Table of crystals that contain sodium with their computed mean nearest-neighbour distance, Debye temperature and density

The table below lists 8 crystals that contain sodium with their mean nearest-neighbour distance, Debye temperature and density. All of these values come from PBEsol+D3(BJ) calculations run in SIESTA.

\begin{tabular}{lrrrr}
\hline
crystal & structure & mean nearest-neighbour distance (Å) & elastic Debye temperature (K) & density (g/cm³) \\
\hline
NaAgAu2F8 & I422 & 2.040 & 222 & 6.8 \\
NaCdF3 & cubic perovskite & 2.350 & 279 & 3.9 \\
NaCl & rock salt & 2.756 & 333 & 2.3 \\
Na4BrCl3 & Pm-3m & 2.798 & 296 & 2.6 \\
Na2BrCl & P4/mmm & 2.836 & 279 & 2.9 \\
Na4Br3Cl & Pm-3m & 2.875 & 250 & 3.2 \\
NaBr & rock salt & 2.906 & 235 & 3.5 \\
Na5Li3Te4 & P-43m & 2.950 & 209 & 3.3 \\
\hline
\end{tabular}

- If you sort by density, the Debye temperature tends to drop as you go along. It is a tendency, not a strict rule.
- Not every pair fits. For NaCdF3 the density is 3.9 g/cm³ and for Na5Li3Te4 it is 3.3 g/cm³, so NaCdF3 is ahead there. Its Debye temperature, however, is higher: 279 K for NaCdF3, 209 K for Na5Li3Te4.
- The Debye temperature spans from 209 K for Na5Li3Te4 up to 333 K for NaCl.